# Electron affinity and ionisation energy of films with (110) faces that contain tellurium

The following table contains calculated values: the electron affinity and ionisation energy of 11 films with (110) faces that contain tellurium, obtained with HSE06@PBE in GPAW 26.7.0. All structures were first relaxed with PBEsol, and the calculations were then performed on them.

| crystal | crystal structure | film | electron affinity (eV) | ionisation energy (eV) |
|---|---|---|---|---|
| Mg3Te2S(110) | – | 12 Å, S at the surface | 3.5 | 4.7 |
| Cd3Te2S(110) | – | 14 Å, S at the surface | 4.2 | 5.8 |
| BeTe(110) | zinc blende | 17.8 Å | 3.3 | 5.5 |
| CdTe(110) | zinc blende | 18.4 Å | 3.8 | 5.6 |
| SrTe(110) | rock salt | 9.4 Å | 2.2 | 4.7 |
| LiAgTe(110) | half-Heusler | 11.5 Å | 2.9 | 4.8 |
| Mg3Te2Se(110) | – | 12 Å, Se at the surface | 3.7 | 5.0 |
| Cd5Te2S3(110) | – | 10 Å, Te at the surface | 3.7 | 5.4 |
| PbTe(110) | rock salt | 13.7 Å | 3.8 | 4.9 |
| Na2Te(110) | antifluorite | 10.2 Å | 2.3 | 5.2 |
| ZnCdTeS(110) | – | 9 Å, S at the surface | 4.2 | 6.0 |

On the whole, the crystals with the higher ionisation energy are also those with the larger electron affinity. Not every pair follows this pattern. For BeTe(110) the ionisation energy is 5.5 eV and for PbTe(110) it is 4.9 eV, so BeTe(110) has the higher ionisation energy, yet the electron affinity of BeTe(110), 3.3 eV, is smaller than the 3.8 eV of PbTe(110). Comparing Na2Te(110) with Mg3Te2S(110) yields one more exception: the ionisation energy is higher for Na2Te(110) (5.2 eV) than for Mg3Te2S(110) (4.7 eV), but the electron affinity of Na2Te(110) (2.3 eV) is smaller than that of Mg3Te2S(110) (3.5 eV).